Each row of the table is one of 15 point defects in crystals that contain gallium. The columns give the maximum atomic spin moment and distance to the site's neighbours. These are results of r2SCAN calculations in the unnamed code.

| crystal | crystal structure | defect | max. spin moment of an atom (μB) | mean distance to neighbours (Å) |
|---|---|---|---|---|
| MnGa2Se4 | I-4 | Al-doped, cell of 35 atoms | 4.33 | 2.42 |
| GaSb | zinc blende | Mn-doped, cell of 32 atoms | 4.22 | 2.66 |
| Ga3AlAs4 | P-42m | Fe-doped, −1.2% biaxial strain in the (001) plane, cell of 32 atoms | 3.51 | 2.43 |
| GaFeCo2 | Heusler | Si-doped, cell of 32 atoms | 2.99 | 2.40 |
| GaN | wurtzite | Co-doped, cell of 36 atoms | 2.74 | 1.95 |
| GaFe3 | Fm-3m | 12.5% Sn | 2.74 | 2.60 |
| Ga2O3 | C2/m | 12.5% Ni | 0.89 | 1.98 |
| AlGaO3 | Cc | P-doped, cell of 40 atoms | 0.36 | 2.27 |
| LaGaO3 | R-3c | 4.17% P | 0.36 | 2.23 |
| LaGaS2O | Pbcm | P-doped, cell of 40 atoms | 0.33 | 2.26 |
| GaAlP2 | R3m | S-doped, cell of 28 atoms | 0.28 | 2.46 |
| Ga2Ag2Te3S | C2 | P-doped, cell of 32 atoms | 0.27 | 2.41 |
| InGaZnO4 | R3m | Li-doped, cell of 49 atoms | 0.24 | 2.05 |
| ScAl2GaN4 | Pm | Zr-doped, +3% biaxial strain in the (010) plane, cell of 32 atoms | 0.18 | 2.12 |
| Ga2InP3 | I-4m2 | Pb-doped, cell of 30 atoms | 0.10 | 2.68 |

Sort the crystals by distance to the site's neighbours. The maximum atomic spin moment then follows no clear trend.